Change in volume per atom and distance to the site's neighbours of point defects in crystals that contain niobium

The table below contains 10 point defects in crystals that contain niobium. For each of them it gives the change in volume per atom and distance to the site's neighbours, which were calculated with PBE using Quantum ESPRESSO.

```
crystal	crystal structure	defect	change in volume (%)	mean distance to neighbours (Å)
HfTaNb2C4	Cmmm	12.5% O	0.17	2.35
Nb	bcc	Sc-doped, cell of 32 atoms	0.59	2.93
Li2NbBiO6	R-3	Sn-doped, cell of 40 atoms	0.95	2.08
Nb3Sb	P4_2/mmc	16.7% Ti, −1.6% biaxial strain in the (001) plane	-0.38	3.02
TaNbC2	P-6m2	O-doped, cell of 32 atoms	0.06	2.39
Nb3S2O2	Pm	25% P	0.84	2.46
NbFeSb	half-Heusler	25% Zr	2.26	2.66
Nb6AsP5	C2	8.33% Ti	-0.19	2.54
NbAs	I4_1md	25% Zr	3.82	2.69
Ba2LaNbO6	C2/m	16.7% F	2.92	2.36
```

The change in volume per atom does not follow the distance to the site's neighbours in any clear way here. Of all crystals in the table, Nb3Sb with 16.7% Ti has the largest distance to the site's neighbours (3.02 Å) and Sn-doped Li2NbBiO6 the smallest (2.08 Å).